### Worked example: band gap and ionisation energy of films with (100) faces that contain nitrogen

The following table contains calculated values of band gap and ionisation energy for 13 films with (100) faces that contain nitrogen. The calculations were carried out in GPAW with PBEsol.

| crystal | crystal structure | film | band gap (eV) | ionisation energy (eV) |
|---|---|---|---|---|
| Y2Sc3N5(100) | – | 10 Å, Y at the surface | 0.296 | 3.10 |
| YSc2InN4(100) | I4/mmm | 7.0 Å | 0.972 | 3.78 |
| Al2B3N5(100) | C2 | 9.4 Å | 3.469 | 5.65 |
| In5P3N2(100) | Imm2 | 7.8 Å | 0.859 | 5.25 |
| MgSiN2(100) | Pna2_1 | 5.3 Å | 2.413 | 4.89 |
| In4AsPN2(100) | – | 8 Å, As at the surface | 0.898 | 5.22 |
| Mg2SiSnN4(100) | I-4 | 4.7 Å | 0.864 | 4.45 |
| SrZnNF(100) | P4/nmm | 3.7 Å | 0.959 | 3.09 |
| RbPC2N2(100) | – | 9 Å, P at the surface | 2.824 | 5.18 |
| InAlN2(100) | Pna2_1 | 14.3 Å | 1.021 | 5.37 |
| Si2CN4(100) | Aea2 | 8.3 Å | 3.616 | 6.55 |
| In3As2N(100) | Imm2 | 4.0 Å | 1.551 | 5.28 |
| LuYSc3N5(100) | – | 10 Å, Lu at the surface | 0.250 | 3.40 |

A larger band gap mostly goes with a higher ionisation energy in this table, but not in every case. The trend does not hold everywhere. Compared with In5P3N2(100), YSc2InN4(100) has a larger band gap (0.972 eV against 0.859 eV), but its ionisation energy is lower (3.78 eV against 5.25 eV).

The highest ionisation energy in the table is found for Si2CN4(100) (6.55 eV), and the lowest ionisation energy for SrZnNF(100) (3.09 eV). The table can be split into the 3 crystals that contain yttrium and the rest. The mean ionisation energy is 3.43 eV for the first group and 5.09 eV for the second.